Calculated surface energy, mean nearest-neighbour distance, electron affinity and minimum direct gap of films that contain gallium

Listed below are the surface energy, mean nearest-neighbour distance, electron affinity and minimum direct gap of 16 films that contain gallium. All values were obtained from r2SCAN calculations in VASP.

```
crystal           crystal structure    film  surface energy (J/m²)  mean nearest-neighbour distance (Å)  electron affinity (eV)  minimum direct gap (eV)
Ga5As4P(100)                   Imm2   6.0 Å                  0.803                               2.4027                    4.78                     0.80
Al2Ga3Sb5(100)                 Imm2   8.7 Å                  0.603                               2.6483                    3.95                     0.94
GaTlSe2(100)                 I4/mcm  15.9 Å                  0.203                               2.6334                    5.00                     1.03
AlGaPN(11-20)                  P3m1   8.7 Å                  0.392                               1.9953                    4.12                     1.05
Ga2InAsP2(010)                   Cm   6.0 Å                  0.806                               2.3862                    4.70                     1.18
GaInSbP(11-20)                 P3m1   8.4 Å                  0.234                               2.4926                    3.84                     1.25
GaInAs2(11-20)                  R3m   8.3 Å                  0.568                               2.4880                    3.84                     1.35
Ga2InAs3(010)                Cmc2_1   7.1 Å                  0.555                               2.4436                    3.80                     1.38
AlGaInAs3(11-20)               P3m1   8.2 Å                  0.648                               2.4665                    3.90                     1.65
GaSb(10-10)                wurtzite   3.7 Å                  0.416                               2.6199                    3.68                     1.84
GaAlAs2(010)                     Cm  10.0 Å                  0.705                               2.4308                    3.81                     1.94
InGaZnO4(11-20)                 R3m   8.3 Å                  1.255                               1.9463                    4.39                     2.00
Al2GaAs3(11-20)                P3m1   4.0 Å                  0.651                               2.3853                    3.61                     2.32
AlGa5N6(10-10)                 P31m  14.3 Å                  1.981                               1.8972                    3.63                     2.48
GaAlP2(11-20)                  P3m1   3.8 Å                  0.740                               2.2814                    3.71                     2.53
GaSiO3(11-20)                 P-31m   7.0 Å                  1.279                               1.7475                    3.81                     3.83
```

The mean nearest-neighbour distance tends to decrease as the surface energy increases: crystals whose surface energy is higher mostly have a smaller mean nearest-neighbour distance. Compared with AlGaPN(11-20), AlGaInAs3(11-20) has a higher surface energy (0.648 J/m² against 0.392 J/m²) and nevertheless a larger mean nearest-neighbour distance (2.4665 Å against 1.9953 Å). With 1.981 J/m², the surface energy of AlGa5N6(10-10) is the highest in the set. With 0.203 J/m², that of GaTlSe2(100) is the lowest.